This table gives the minimum optical phonon frequency and volume per atom for 8 crystals that contain tellurium. The values come from calculations with r2SCAN, done in the unnamed code.

| crystal | structure | min. optical phonon at Γ (cm⁻¹) | volume per atom (Å³) |
|---|---|---|---|
| NaLiSc2Te4 | P4/mmm | 38.87 | 26.5 |
| Ge2Sb2Te4Se | Cm | −42.42 | 31.2 |
| Zn5Te2S3 | R3m | 33.79 | 23.0 |
| Zn2Cd2TeS3 | R3m | 22.87 | 24.5 |
| GaInTe2 | I222 | −51.51 | 31.0 |
| TeO2 | P2_12_12_1 | 53.79 | 15.8 |
| MgTeH2O5 | C2/c | 55.46 | 11.9 |
| CsNaTe | P4/nmm | −74.94 | 44.1 |

As a tendency, the minimum optical phonon frequency is lower in crystals whose volume per atom is larger. This does not hold for every pair. NaLiSc2Te4 does not fit the pattern when set beside Zn5Te2S3. Its volume per atom is larger (26.5 Å³ against 23.0 Å³). Its minimum optical phonon frequency is higher (38.87 cm⁻¹ against 33.79 cm⁻¹). The table gives imaginary frequencies as negative values. Where one appears, the structure is not stable in the form shown.